### Table of degree of spin polarisation near the Fermi level, net spin moment per atom and density of states near the Fermi level for elemental crystals

Listed here are 10 elemental crystals with their degree of spin polarisation near the Fermi level, net spin moment per atom and density of states near the Fermi level. The values come from calculations with PBEsol, run in FLEUR MaX-R8.1.

\begin{tabular}{lrrrr}
\hline
crystal & structure & degree of spin polarisation (\%) & net moment per atom (μB) & DOS within 0.2 eV of the Fermi level (states/eV per atom) \\
\hline
Dy & hcp & 89.54 & 4.7 & 14.353 \\
Nd & hcp & 85.46 & 4.0 & 5.821 \\
Tb & hcp & 74.43 & 6.0 & 6.411 \\
Co & Fd-3m & 73.76 & 1.7 & 1.215 \\
Co & fcc & 73.15 & 1.6 & 1.133 \\
Pr & hcp & 69.98 & 2.0 & 6.029 \\
Ni & I4/mmm & 66.42 & 0.6 & 1.415 \\
Co & hcp & 61.09 & 1.6 & 0.844 \\
Ni & bcc & 58.83 & 0.5 & 1.737 \\
Mn & bcc & 37.84 & 0.7 & 1.981 \\
\hline
\end{tabular}

In most cases, a crystal whose degree of spin polarisation near the Fermi level is higher also has a larger net spin moment per atom. Against the trend, Dy combines a higher degree of spin polarisation near the Fermi level than Tb (89.54 % versus 74.43 %) with a smaller net spin moment per atom (4.7 μB versus 6.0 μB). Similar degree of spin polarisation near the Fermi level does not imply similar net spin moment per atom: Tb (74.43 %, 6.0 μB) and Co (Fd-3m) (73.76 %, 1.7 μB) show this.